The table below lists the mean nearest-neighbour distance, band gap and formation energy of 6 crystals with the Heusler structure, calculated with r2SCAN+D3(BJ) in GPAW 26.7.0. The mean atomic mass is determined by the formula and does not depend on the calculations.

```
crystal  mean nearest-neighbour distance (Å)  mean atomic mass (u)  band gap (eV)  formation energy (eV/atom)
KLi2Sb                                 3.079                 43.68            1.9                      -0.656
Li2TlSb                                3.017                 85.00            0.4                      -0.489
NaLi2Sb                                2.915                 39.66            1.2                      -0.727
NaLi2As                                2.741                 27.95            1.7                      -0.752
Li2AuAs                                2.667                 71.44            0.0                      -0.529
Li2CuAs                                2.561                 38.09            0.0                      -0.382
```

At the top of the range for mean nearest-neighbour distance is KLi2Sb, with 3.079 Å. At the bottom is Li2CuAs, with 2.561 Å. Crystals with a larger band gap tend to have a larger mean nearest-neighbour distance as well, although the trend is not perfect. The trend does not hold everywhere. Compare NaLi2As and Li2TlSb, with a band gap of 1.7 eV and 0.4 eV respectively. Although NaLi2As has the larger band gap, its mean nearest-neighbour distance of 2.741 Å is smaller than the 3.017 Å found for Li2TlSb.